The table lists the calculated change in volume per atom and distance to the site's neighbours of 13 point defects in crystals that contain arsenic, obtained at the rev-vdW-DF2 level with VASP.

```
crystal     crystal structure                                              defect  change in volume (%)  mean distance to neighbours (Å)
BAs                  P6_3/mmc                           C-doped, cell of 48 atoms                 -0.60                             1.56
TiZnAs2S8                  C2                                             6.25% P                  3.20                             2.11
Fe2AsCl                  P4mm                                               25% S                 -1.56                             2.22
CrAsBr                   P3m1                           S-doped, cell of 27 atoms                 -3.95                             2.27
Ga2AsBr                   R3m   14.3% S, −0.5% biaxial strain in the (0001) plane                 -2.42                             2.41
Fe2AsI                   P4mm                                              25% Sn                  2.16                             2.64
As5P                     Aem2                          Te-doped, cell of 36 atoms                  0.74                             2.74
As                       R-3m  3.12% Pb, +2.4% biaxial strain in the (0001) plane                  2.36                             2.83
WAsI                       Pm                                              25% Nb                  2.99                             2.84
Ge2SbAsTe5               P3m1                          Si-doped, cell of 36 atoms                 -0.37                             2.93
Bi4As2Se3               P-3m1                          Ge-doped, cell of 36 atoms                 -0.90                             2.96
Ge2As2Te5               P-3m1                                              20% Bi                 -1.44                             2.98
As4SeS                   P3m1                           I-doped, cell of 36 atoms                  3.11                             3.06
```

The distance to the site's neighbours ranged from 1.56 Å for C-doped BAs to 3.06 Å for I-doped As4SeS. No clear link between the distance to the site's neighbours and the change in volume per atom emerged from these values.